VASP calculations at the HSE06 level gave the electron affinity and minimum direct gap of 16 films that contain lead shown in the table. The calculations used crystal structures relaxed with PBEsol.

```
crystal            crystal structure                     film  electron affinity (eV)  minimum direct gap (eV)
Sr2PbSe3(001)                      –   9 Å, Sr at the surface                    2.67                     1.81
CsPbI3(010)                     Pnma                    9.5 Å                    2.70                     3.50
Pb2SeS(11-20)                   R-3m                    4.2 Å                    2.95                     2.48
Pb2TeS(11-20)                   R-3m                    4.4 Å                    3.09                     2.21
SnPb2Se3(11-20)                P-3m1                    4.3 Å                    3.17                     1.95
Sn2PbSe3(11-20)                P-3m1                    4.2 Å                    3.30                     1.94
PbTe(001)                          –  10 Å, Pb at the surface                    3.52                     1.22
Pb2TeSe(11-20)                  R-3m                    8.9 Å                    3.60                     1.46
Pb3TeSeS(100)                   I4mm                    8.7 Å                    3.73                     1.37
SnPb4TeSe4(11-20)                R3m                    6.5 Å                    3.85                     0.91
CdPb3S4(11-20)                  R-3m                   10.2 Å                    3.87                     1.21
SnPb2Te2Se(10-10)              P-3m1                   11.5 Å                    3.96                     0.71
CdPbS2(100)                   Pmn2_1                    5.8 Å                    3.98                     1.45
Pb6SeS5(10-10)                 P-3m1                    7.3 Å                    3.98                     1.59
PbS(110)                   rock salt                   14.6 Å                    4.02                     0.44
Mg2PbSe3(001)                      –   9 Å, Mg at the surface                    4.56                     1.33
```

The electron affinity is largest for Mg2PbSe3(001) (4.56 eV) and smallest for Sr2PbSe3(001) (2.67 eV). Crystals with a larger minimum direct gap mostly have a smaller electron affinity. Pb6SeS5(10-10) has a larger minimum direct gap than PbTe(001) (1.59 eV against 1.22 eV), but its electron affinity is larger (3.98 eV against 3.52 eV).